### Calculated mean nearest-neighbour distance, estimated Vickers hardness and transverse speed of sound of crystals that contain antimony

I calculated the mean nearest-neighbour distance, estimated Vickers hardness and transverse speed of sound of 13 crystals that contain antimony with PET-MAD-S 1.6, using UPET 0.3.1, and collect the results in the table below. The mean atomic mass follows from the formula and does not depend on the calculations.

```
crystal        structure  mean atomic mass (u)  mean nearest-neighbour distance (Å)  estimated Vickers hardness (GPa)  transverse speed of sound (km/s)
AlIn2Sb2P           P3m1                    89                                 2.65                                 4                              2.17
In4SbAs2P           P3m1                    95                                 2.63                                 4                              2.15
GaIn2Sb2P             Cm                    96                                 2.54                                 4                              2.25
In5SbP4             Imm2                    82                                 2.58                                 4                              2.36
Al2GaInSb2As2       Pmm2                    79                                 2.55                                 4                              2.48
Ga3In2SbAs4          R3m                    86                                 2.53                                 5                              2.36
AlGa2Sb2As          Imm2                    81                                 2.57                                 5                              2.58
Al5Sb2As2P           R3m                    56                                 2.48                                 5                              3.04
Al2GaSbAs2         I-4m2                    66                                 2.51                                 5                              2.82
Ga2BSbP2              P1                    56                                 2.18                                 9                              3.57
AlB3SbP3            Amm2                    34                                 2.08                                12                              4.55
B3SbAs2             Imm2                    51                                 2.10                                16                              4.36
B5SbP4              Imm2                    30                                 1.98                                21                              5.97
```

At 5.97 km/s, the transverse speed of sound of B5SbP4 is the highest in the table. The lowest transverse speed of sound, 2.15 km/s, belongs to In4SbAs2P. Crystals with a higher mean atomic mass tend to have a lower transverse speed of sound, although the trend is not strict.

An exception is GaIn2Sb2P: its mean atomic mass of 96 u is higher than that of AlIn2Sb2P (89 u), but its transverse speed of sound is higher, 2.25 km/s compared with 2.17 km/s. I find a mean transverse speed of sound of 4.61 km/s for the 4 crystals that contain boron, and of 2.47 km/s for the rest.